## Calculated ionisation energy and band gap of films that contain titanium

For 13 films that contain titanium, the ionisation energy and band gap were calculated with PBEsol, using SIESTA, and are collected in the following table.

\begin{tabular}{lrrrr}
\hline
crystal & crystal structure & film & ionisation energy (eV) & band gap (eV) \\
\hline
Ba2TiO4(001) & I4/mmm & 13.5 Å & 2.83 & 1.8 \\
Ti2N2O(010) & Cmc2\_1 & 12.0 Å & 4.43 & 2.1 \\
TiPtSn2Te8(110) & – & 11 Å, Ti at the surface & 4.99 & 0.4 \\
Hf3Ti2O10(100) & – & 9 Å, Ti at the surface & 5.74 & 1.5 \\
TiSnS4(110) & – & 8 Å, S at the surface & 5.93 & 0.5 \\
Ti3Sn3Se2S10(110) & – & 8 Å, Se at the surface & 5.94 & 0.5 \\
Hf2Ti2SeO7(100) & – & 12 Å, Se at the surface & 5.97 & 1.3 \\
Cs2TiBr3Cl3(11-20) & R3m & 14.8 Å & 6.37 & 1.7 \\
Cs2TiCl6(111) & Fm-3m & 11.8 Å & 6.50 & 2.3 \\
HfTiO4(100) & – & 12 Å, O at the surface & 7.12 & 3.4 \\
ZrTiO4(100) & Pmn2\_1 & 3.9 Å & 7.36 & 4.2 \\
TiSiO4(100) & Cmmm & 6.3 Å & 7.85 & 3.2 \\
TiO2(100) & P4\_2/mnm & 4.6 Å & 7.89 & 3.3 \\
\hline
\end{tabular}

The band gap and the ionisation energy broadly rise together: the crystals with a larger band gap mostly have a higher ionisation energy. Against this tendency, Ba2TiO4(001) has a larger band gap than Ti3Sn3Se2S10(110) (1.8 eV against 0.5 eV) and still a lower ionisation energy (2.83 eV against 5.94 eV). Of all crystals listed, TiO2(100) has the highest ionisation energy, at 7.89 eV, and Ba2TiO4(001) the lowest, at 2.83 eV.